Computed static permittivity and electronic permittivity of crystals of space group C2/m

The following table summarizes calculated static permittivity and electronic permittivity for 11 crystals of space group C2/m. The calculations employed PBEsol as implemented in the unnamed plane-wave code.

| crystal | static relative permittivity | electronic relative permittivity |
|---|---|---|
| LuYO3 | 21 | 4.6 |
| ScAlN2 | 40 | 8.1 |
| ScAl3Ga2N6 | 33 | 7.0 |
| Ca2Nb2O7 | 11 | 3.6 |
| Mg6TeSe5 | 20 | 7.1 |
| Sr2Nb2O7 | 12 | 3.5 |
| Y2ScAu3O6 | 14 | 6.3 |
| Ba2Nb2O7 | 8 | 3.3 |
| MgZnO2 | 17 | 4.3 |
| MgAs2O6 | 19 | 3.5 |
| MgC2 | 13 | 4.7 |

In general, the static permittivity is higher where the electronic permittivity is higher, although the relation is not strict. This tendency is not without exceptions. Although MgC2 has the higher electronic permittivity (4.7 against 3.5 for MgAs2O6), its static permittivity of 13 is lower than that of MgAs2O6, 19.

Among the crystals considered, ScAlN2 has the highest electronic permittivity (8.1), while Ba2Nb2O7 has the lowest (3.3). With electronic permittivity values of 7.0 and 7.1, ScAl3Ga2N6 and Mg6TeSe5 are nearly matched, yet their static permittivity is 33 and 20, respectively.